## Point defects in crystals that contain magnesium: distance to the site's neighbours and maximum gap near the Fermi level

The table below lists the distance to the site's neighbours and maximum gap near the Fermi level of 9 point defects in crystals that contain magnesium, all calculated with PBE in VASP 6.6.1.

```
crystal,crystal structure,defect,mean distance to neighbours (Å),max. gap near the Fermi level (eV)
MgCO3,R-3c,25% B,1.3745,4.52
Mg2Zn4SeS5,P3m1,"Cl-doped, cell of 36 atoms",2.6694,1.82
MgZn2O3,Cm,"Li-doped, cell of 36 atoms",2.0112,1.79
Mg2As2O7,C2/m,14.3% P,2.2970,1.78
Mg2AlGa3O8,Cm,12.5% F,2.1907,1.72
MgZnSe2,R3m,"Li-doped, cell of 28 atoms",2.5080,1.60
MgZnO2,Cm,"25% La, −2% biaxial strain in the (10-10) plane",2.2715,1.19
MgZn3Cd2O6,C2,25% Sb,2.1608,0.95
MgZn3O4,Pm-3m,"Al-doped, cell of 32 atoms",1.9763,0.88
```

The maximum gap near the Fermi level ranges from 0.88 eV for Al-doped MgZn3O4 up to 4.52 eV for MgCO3 with 25% B. There is no clear trend linking distance to the site's neighbours and maximum gap near the Fermi level among the entries here.